### Summary: mean nearest-neighbour distance and band gap of films that contain arsenic

Using VASP with PBEsol, I calculated the mean nearest-neighbour distance and band gap of 9 films that contain arsenic, and these are the values.

| crystal | crystal structure | film | mean nearest-neighbour distance (Å) | band gap (eV) |
|---|---|---|---|---|
| AlGaAsN(11-20) | P3m1 | 3.5 Å | 1.9555 | 2.18 |
| Al3Ga2AsP4(010) | Cm | 3.9 Å | 2.3037 | 1.95 |
| Ga2AsP(100) | Pmn2_1 | 3.9 Å | 2.3227 | 1.63 |
| In3SbAsP(010) | Cm | 4.4 Å | 2.5655 | 1.44 |
| Ga3In2SbAs4(11-20) | R3m | 4.2 Å | 2.4679 | 1.38 |
| SnAs(001) | rock salt | 11.4 Å | 2.7701 | 0.00 |
| Zn3Sn3Sb4As2(001) | – | 14 Å, As at the surface | 2.7865 | 0.00 |
| SbAs(0001) | – | 7 Å, As at the surface | 2.8116 | 0.00 |
| CaBAs(010) | C2/m | 5.3 Å | 2.2350 | 0.00 |

At the top of the range in mean nearest-neighbour distance is SbAs(0001) with 2.8116 Å, at the bottom AlGaAsN(11-20) with 1.9555 Å. In general, where the mean nearest-neighbour distance is larger, the band gap tends to be smaller. Compared with CaBAs(010), In3SbAsP(010) has a larger mean nearest-neighbour distance (2.5655 Å against 2.2350 Å) and still a band gap that is larger (1.44 eV against 0.00 eV).